We collect here the minimum optical phonon frequency, mean nearest-neighbour distance and density of 7 crystals of space group P4mm that contain oxygen. MACE-MPA-0 calculations in MACE provide every value.

```
crystal    min. optical phonon at Γ (cm⁻¹)  mean nearest-neighbour distance (Å)  density (g/cm³)
ZrTiGe2O6                             −174                                2.006              4.6
MoTeO6                                 −99                                1.876              4.7
Ti2SiPbO6                             −120                                1.916              5.0
Ti2Ge2TeO                             −292                                2.528              6.4
KLaTaInO6                              −67                                2.167              6.7
ZrNbPb2O6                               21                                2.126              7.9
HfRuPb2O6                              −27                                2.140              9.5
```

The minimum optical phonon frequency ranges from −292 cm⁻¹ for Ti2Ge2TeO to 21 cm⁻¹ for ZrNbPb2O6. Crystals with a higher density tend to have a higher minimum optical phonon frequency as well.

One exception involves Ti2Ge2TeO and MoTeO6. Although Ti2Ge2TeO has the higher density, with 6.4 g/cm³ against 4.7 g/cm³, its minimum optical phonon frequency of −292 cm⁻¹ is lower than that of MoTeO6, −99 cm⁻¹. A mean minimum optical phonon frequency of −195 cm⁻¹ characterizes the 3 crystals that contain titanium, while the remaining crystals average −43 cm⁻¹. We report imaginary phonon frequencies with a minus sign. A negative entry thus signals that the structure, as given, is not stable. The calculations say nothing about whether each of these crystals can be made, and some remain purely on paper.